# Results for point defects in crystals that contain oxygen: maximum atomic spin moment and maximum gap near the Fermi level

For this sheet I ran MS0 calculations in VASP on 6 point defects in crystals that contain oxygen. The table gives the resulting maximum atomic spin moment and maximum gap near the Fermi level. I took the crystal structures from earlier relaxations with r2SCAN.

```
crystal   crystal structure                            defect  max. spin moment of an atom (μB)  max. gap near the Fermi level (eV)
Cd6SnO8               Fm-3m  O interstitial, cell of 31 atoms                              0.00                               0.245
BiSeO                I4/mmm         P-doped, cell of 30 atoms                              0.16                               0.350
Ta2O5                  Cmmm                            25% Pd                              0.29                               0.822
In2Si2O7               C2/m        Ti-doped, cell of 44 atoms                              0.90                               2.975
Sr3V2O8                R-3m        Lu-doped, cell of 26 atoms                              0.94                               3.226
ZrSiO4               I4_1/a         B-doped, cell of 60 atoms                              0.19                               4.259
```

I find the largest maximum atomic spin moment for Lu-doped Sr3V2O8 (0.94 μB) and the smallest for the O interstitial in Cd6SnO8 (0.00 μB). In most cases, the crystal with the larger maximum gap near the Fermi level also has the larger maximum atomic spin moment. Not every pair follows this. For B-doped ZrSiO4 the maximum gap near the Fermi level is 4.259 eV and for Ti-doped In2Si2O7 it is 2.975 eV, so B-doped ZrSiO4 has the larger maximum gap near the Fermi level, yet the maximum atomic spin moment of B-doped ZrSiO4, 0.19 μB, is smaller than that of Ti-doped In2Si2O7, 0.90 μB.